Computed shear modulus, lattice parameter b, lattice parameter c and heat capacity at 300 K of crystals of space group Pmma that contain platinum

The table lists 6 crystals of space group Pmma that contain platinum with their shear modulus, lattice parameter b, lattice parameter c and heat capacity at 300 K. All values were calculated with PBEsol in VASP 6.6.1.

| crystal | shear modulus (GPa) | b (Å) | c (Å) | isobaric heat capacity at 300 K (J/(K·mol of atoms)) |
|---|---|---|---|---|
| NbPt | 121.5 | 2.768 | 4.99 | 24.71 |
| PtRe | 148.7 | 2.725 | 4.84 | 24.91 |
| VPt | 131.9 | 2.668 | 4.74 | 24.37 |
| TaPt | 120.7 | 2.776 | 4.98 | 25.00 |
| PtW | 164.3 | 2.734 | 4.93 | 24.66 |
| PtMo | 157.1 | 2.718 | 4.91 | 24.35 |

- As a rule, a larger lattice parameter b comes with a higher heat capacity at 300 K. The trend is clear but not strict.
- NbPt and PtRe go against this tendency. NbPt has the larger lattice parameter b of the two (2.768 Å against 2.725 Å). Yet its heat capacity at 300 K is lower (24.71 J/(K·mol of atoms) against 24.91 J/(K·mol of atoms)).
- The highest heat capacity at 300 K in the table belongs to TaPt, at 25.00 J/(K·mol of atoms). The lowest belongs to PtMo, at 24.35 J/(K·mol of atoms).
- In the series VPt 24.37 J/(K·mol of atoms), NbPt 24.71 J/(K·mol of atoms), TaPt 25.00 J/(K·mol of atoms), only one element changes, moving down its group. The heat capacity at 300 K increases every time.